Lattice parameter a and band gap of crystals of space group I-42m

For each of 10 crystals of space group I-42m, we calculated the lattice parameter a and band gap with r2SCAN+SOC, using the unnamed plane-wave code.

| crystal | a (Å) | band gap (eV) |
|---|---|---|
| HfZnCu2Se4 | 5.717 | 1.165 |
| Hf3SnO8 | 5.064 | 4.456 |
| MgCu2SiSe4 | 5.681 | 1.204 |
| CdAg2SnTe4 | 6.459 | 0.000 |
| Th4As3PTe4 | 6.106 | 0.000 |
| CdAg2GeTe4 | 6.363 | 0.000 |
| Th4AsP3Te4 | 6.071 | 0.000 |
| CaRu4Sn6 | 6.888 | 0.000 |
| ZrHf3O8 | 5.066 | 5.043 |
| Mg2GaAgTe4 | 6.435 | 1.528 |

Averaged over the 3 crystals that contain hafnium, the band gap is 3.555 eV. For the remaining crystals the mean is 0.390 eV. Where the band gap is larger, the lattice parameter a is usually smaller. Mg2GaAgTe4 goes against the trend when set beside Th4AsP3Te4. Its band gap is larger, 1.528 eV against 0.000 eV, while its lattice parameter a is larger, 6.435 Å against 6.071 Å. These results say nothing about whether each crystal can be made, and some of them exist only on paper.